Computed values of defect formation energy and maximum gap near the Fermi level for point defects in crystals that contain titanium

Calculations with PBEsol in Quantum ESPRESSO 7.5 were carried out for 20 point defects in crystals that contain titanium, and the resulting defect formation energy and maximum gap near the Fermi level are tabulated below.

```
crystal,crystal structure,defect,defect formation energy (eV),max. gap near the Fermi level (eV)
HfTi2GeO8,Pmmm,"O vacancy (next to 2 Ge and 1 Ti), cell of 35 atoms",4.077,0.6
Ti2Pt2SiGe,R3m,"Pt vacancy (next to 3 Ge, 1 Si and 4 Ti), cell of 23 atoms",3.198,0.7
HfTi2VO8,P2/m,"O interstitial, cell of 25 atoms",1.404,1.1
ZrTiPb2O6,Pmm2,"O interstitial, cell of 31 atoms",0.730,1.5
TiSiO4,Cmmm,"O vacancy (next to 1 Si and 2 Ti), cell of 23 atoms",4.910,1.6
BaSrTi2O6,I4mm,"O interstitial, cell of 31 atoms",1.659,2.0
Ba2ZrTiO6,P4mm,"O vacancy (next to 2 Zr), cell of 29 atoms",6.660,2.2
SrCaTi2O6,I-42m,"Ca vacancy, cell of 39 atoms",8.871,2.2
Li2TiO3,Immm,"Ti-on-Li antisite, cell of 30 atoms",-0.625,2.3
HfTi3O8,Pm,"O vacancy (site 5 of 8), cell of 23 atoms",5.910,2.3
HfTiO4,P2_12_12,"Ti vacancy, cell of 23 atoms",15.868,2.3
ZrHf2TiO8,Cmmm,"O vacancy (next to 2 Hf and 1 Ti), cell of 23 atoms",6.703,2.3
Hf3TiO8,I-42m,"O vacancy (3-fold site), cell of 23 atoms",6.024,2.3
Zr3TiO8,I-42m,"O vacancy (3-fold site), cell of 23 atoms",5.814,2.4
MgTi2P2O10,P2_1/c,"Ti interstitial, cell of 31 atoms",-0.529,2.5
TiZnO3,R-3,"Ti vacancy, cell of 39 atoms",14.349,2.7
MgTiO3,R-3,"Ti vacancy, cell of 39 atoms",15.487,2.7
HfTiSi2O8,P3,"O vacancy (site 3 of 4), cell of 35 atoms",5.829,3.0
BaTiSi3O9,P-6c2,"Ti interstitial, cell of 29 atoms",3.935,3.4
Y2HfTiO7,Cm,"Li interstitial, cell of 34 atoms",0.278,4.1
```

The maximum gap near the Fermi level ranges from 0.6 eV for the O vacancy in HfTi2GeO8 to 4.1 eV for the Li interstitial in Y2HfTiO7. When the defect formation energy is compared with the maximum gap near the Fermi level, no consistent pattern is found for these crystals.

The defects considered carry no charge, and the atoms added or removed are exchanged with the pure elements.